### Point defects in crystals that contain cadmium and their calculated outward shift of the neighbours, gap between filled and empty levels and defect formation energy

We take 13 point defects in crystals that contain cadmium and compare their outward shift of the neighbours, gap between filled and empty levels and defect formation energy, calculated with PBEsol using VASP 6.6.1.

```
crystal      crystal structure                                                                                        defect  mean outward shift of neighbours (Å)  gap between filled and empty levels (eV)  defect formation energy (eV)
CaCdF4                    R-3m                                           F vacancy (next to 3 Ca and 1 Cd), cell of 23 atoms                                 0.085                                     0.000                           5.2
Cd2SnO4                   Pbam                                                           Cd-on-Sn antisite, cell of 28 atoms                                 0.103                                     0.000                           5.1
Mg4ZnCdO6                   Cm                                           O vacancy (next to 1 Cd and 3 Mg), cell of 35 atoms                                -0.047                                     1.810                           4.5
ZnCd6S7                     Cm                                                    Cd vacancy (site 4 of 6), cell of 27 atoms                                -0.124                                     0.000                           3.9
ZnCd2HgS4                 P3m1                                                                  Zn vacancy, cell of 31 atoms                                 0.007                                     0.000                           3.7
Na2Cd3S4                 P-43m                                                    Na vacancy (site 2 of 2), cell of 35 atoms                                -0.120                                     0.000                           3.6
Mg2ZnCd2Te5                 Cm                                    Te vacancy (next to 1 Cd, 2 Mg and 1 Zn), cell of 29 atoms                                -0.280                                     1.565                           2.8
Cd4Te2SeS                  R3m                                                                  Se vacancy, cell of 31 atoms                                -0.243                                     0.328                           2.7
Cd3TeSeS                  P3m1                                                                   S vacancy, cell of 23 atoms                                -0.219                                     0.326                           2.7
ZnCd2SeS2                I-4m2                                                                  Se vacancy, cell of 29 atoms                                -0.514                                     1.122                           2.4
ZnCdSe2                    R3m  Se vacancy (next to 3 Cd and 1 Zn), +2% biaxial strain in the (0001) plane, cell of 27 atoms                                -0.351                                     1.280                           2.3
Cd3TeSe2                  P3m1                                                    Te vacancy (site 2 of 2), cell of 35 atoms                                -0.406                                     0.390                           2.2
Li4CdP2                   R-3m                                                           Li-on-Cd antisite, cell of 28 atoms                                -0.034                                     0.000                           0.2
```

The Cd-on-Sn antisite in Cd2SnO4 has the largest outward shift of the neighbours in the table, 0.103 Å, while the Se vacancy in ZnCd2SeS2 has the smallest, -0.514 Å. Crystals with a higher defect formation energy tend to have a larger outward shift of the neighbours as well, though not in every case. Compare the Te vacancy in Mg2ZnCd2Te5 and the Li-on-Cd antisite in Li4CdP2. The defect formation energy of the Te vacancy in Mg2ZnCd2Te5 is higher (2.8 eV against 0.2 eV), but its outward shift of the neighbours is smaller (-0.280 Å against -0.034 Å). For the 5 crystals that contain selenium, the mean outward shift of the neighbours comes to -0.347 Å. The others average -0.051 Å. We treat the defects as neutral, with energies for atoms exchanged with the pure elements.